### Density of states near the Fermi level and surface energy of films that contain germanium

The table lists the density of states near the Fermi level and surface energy of 12 films that contain germanium, calculated with PBEsol in Quantum ESPRESSO.

\begin{tabular}{lrrrr}
\hline
crystal & crystal structure & film & DOS within 0.2 eV of the Fermi level (states/eV per atom) & surface energy (J/m²) \\
\hline
BaGe2(110) & I4\_1/amd & 6.7 Å & 0.324 & 0.59 \\
MnCoGe(11-20) & P6\_3/mmc & 4.0 Å & 0.886 & 1.87 \\
Pt2SiGe(100) & Pmma & 9.8 Å & 0.200 & 0.78 \\
TaWGe4(100) & Cmmm & 4.7 Å & 0.775 & 1.78 \\
HfGe2(010) & Cmcm & 22.1 Å & 0.294 & 1.40 \\
Si2Ge3Pb(010) & Imm2 & 12.2 Å & 0.205 & 1.04 \\
BaGe5(110) & Imma & 6.3 Å & 0.268 & 0.66 \\
Ba2SiGe(010) & Amm2 & 10.0 Å & 0.750 & 0.82 \\
TiGe2(100) & Fddd & 7.5 Å & 0.837 & 1.82 \\
Ni2Ge(11-20) & P6\_3/mmc & 4.0 Å & 1.056 & 1.63 \\
Mn3Ge(0001) & P6\_3/mmc & 8.2 Å & 1.483 & 2.20 \\
Ni2SiGe(110) & Pmm2 & 6.8 Å & 0.374 & 1.04 \\
\hline
\end{tabular}

Of all entries, Mn3Ge(0001) has the highest density of states near the Fermi level, at 1.483 states/eV per atom, and Pt2SiGe(100) the lowest, at 0.200 states/eV per atom. Density of states near the Fermi level and surface energy tend to rise together in this table. BaGe2(110) goes against this: its density of states near the Fermi level is higher than that of Si2Ge3Pb(010) (0.324 states/eV per atom against 0.205 states/eV per atom), yet its surface energy is lower (0.59 J/m² against 1.04 J/m²). Averaged over the 4 crystals that contain silicon, the density of states near the Fermi level is 0.382 states/eV per atom. For the remaining crystals it is 0.740 states/eV per atom.